All values in the table are calculated. They cover the density of states near the Fermi level and maximum atomic spin moment of 10 point defects in crystals that contain vanadium and come from PBE runs in VASP 6.6.1. The geometries used here come from an earlier relaxation with PBEsol.

```
crystal   crystal structure                                              defect  DOS within 0.4 eV of the Fermi level (states/eV per atom)  max. spin moment of an atom (μB)
ScV4N5               P4/mmm           N vacancy (4-fold site), cell of 29 atoms                                                      0.550                              0.10
VO2                P4_2/mnm                    H interstitial, cell of 25 atoms                                                      0.460                              1.18
TiVO4                  Cmmm  O vacancy (next to 2 Ti and 1 V), cell of 23 atoms                                                      0.470                              1.40
TiNb2VN4              P-3m1                         V vacancy, cell of 31 atoms                                                      0.498                              0.84
Ti5VO10                Amm2                                               10% N                                                      0.444                              1.93
VSiC2                   R3m                          Fe-doped, cell of 28 atoms                                                      0.459                              2.01
VGe3                  Pm-3n                                              25% Hf                                                      0.662                              1.68
VMnCS                  P3m1                                               25% N                                                      0.684                              2.30
Ti2VPt              Heusler                          Ag-doped, cell of 32 atoms                                                      0.999                              0.91
V2O3                   R-3c                         V vacancy, cell of 39 atoms                                                      0.543                              1.38
```

The density of states near the Fermi level ranges from 0.444 states/eV per atom for Ti5VO10 with 10% N to 0.999 states/eV per atom for Ag-doped Ti2VPt. The maximum atomic spin moment and the density of states near the Fermi level do not appear to be related here in any clear way.